The table lists the minimum direct gap and effective electron mass of 10 crystals of space group P4/mmm, calculated with PBEsol in VASP.

| crystal | minimum direct gap (eV) | electron mass (mₑ) |
|---|---|---|
| Sc2BiBrO4 | 2.354 | 0.844 |
| ZrSnPb2O6 | 2.377 | 0.276 |
| SrCaZrSnO6 | 2.389 | 0.368 |
| CsKGe2Cl6 | 0.528 | 0.124 |
| NaZr2BiO6 | 2.372 | 0.409 |
| BaSr2Sn3O9 | 1.867 | 0.186 |
| KLaZr2O6 | 3.177 | 0.558 |
| Cs2SrSnCl6 | 1.495 | 0.263 |
| ScTaSn2O6 | 1.525 | 0.234 |
| RbLaSn2O6 | 1.794 | 0.199 |

- The minimum direct gap ranges from 0.528 eV for CsKGe2Cl6 to 3.177 eV for KLaZr2O6.
- In most of the table, where the effective electron mass is larger, the minimum direct gap is larger as well.
- Sc2BiBrO4 and SrCaZrSnO6 run against this tendency. Although the effective electron mass of Sc2BiBrO4 is larger, 0.844 mₑ as against 0.368 mₑ, its minimum direct gap (2.354 eV) is smaller than that of SrCaZrSnO6 (2.389 eV).
- In the same way, the minimum direct gap of Cs2SrSnCl6 (1.495 eV) is smaller than that of BaSr2Sn3O9 (1.867 eV), even though Cs2SrSnCl6 has the larger effective electron mass of the two (0.263 mₑ and 0.186 mₑ respectively).
- The mean minimum direct gap is 2.579 eV for the 4 crystals that contain zirconium and 1.594 eV for all others.